For 15 zirconium vacancies, the outward shift of the neighbours and maximum shift of a host atom were computed at the PET-OMat-S level with UPET 0.3.1. The table gives the results.

| crystal | crystal structure | defect | mean outward shift of neighbours (Å) | max. shift of a host atom (Å) |
|---|---|---|---|---|
| ZrTiS4 | P2_1/m | Zr vacancy, cell of 23 atoms | −0.232 | 1.3 |
| ZrHfO4 | P-42_1m | Zr vacancy, cell of 23 atoms | 0.354 | 0.8 |
| Zr6AlSiC4 | P-6m2 | Zr vacancy (site 2 of 3), cell of 35 atoms | 0.168 | 0.8 |
| Zr2CuSb3 | P-4m2 | Zr vacancy, cell of 23 atoms | −0.031 | 0.3 |
| Zr4AlGaC2 | P-6m2 | Zr vacancy (site 2 of 2), cell of 31 atoms | 0.145 | 0.2 |
| Zr3Hf2VN6 | C2 | Zr vacancy (site 1 of 3), cell of 35 atoms | 0.062 | 0.1 |
| Zr2Ag | I4/mmm | Zr vacancy, cell of 26 atoms | −0.033 | 0.1 |
| ZrS2 | – | Zr vacancy, sheet, cell of 35 atoms | −0.085 | 0.1 |
| CaLi2ZrAs4 | P4mm | Zr vacancy, cell of 31 atoms | 0.024 | 0.1 |
| ZrHf9 | P-6m2 | Zr vacancy, cell of 39 atoms | −0.024 | 0.1 |
| Zr4HfN5 | R-3m | Zr vacancy (site 1 of 2), cell of 29 atoms | 0.087 | 0.1 |
| ZrTiN2 | R-3m | Zr vacancy, cell of 31 atoms | 0.064 | 0.1 |
| Zr2Hf3N5 | R-3m | Zr vacancy, cell of 29 atoms | 0.049 | 0.1 |
| ZrN | rock salt | Zr vacancy, cell of 31 atoms | 0.064 | 0.1 |
| ZrHfH4 | C2/m | Zr vacancy, cell of 23 atoms | 0.007 | 0.0 |

Knowing the outward shift of the neighbours of a crystal here says little about its maximum shift of a host atom. The outward shift of the neighbours spans from −0.232 Å for the Zr vacancy in ZrTiS4 to 0.354 Å for the Zr vacancy in ZrHfO4.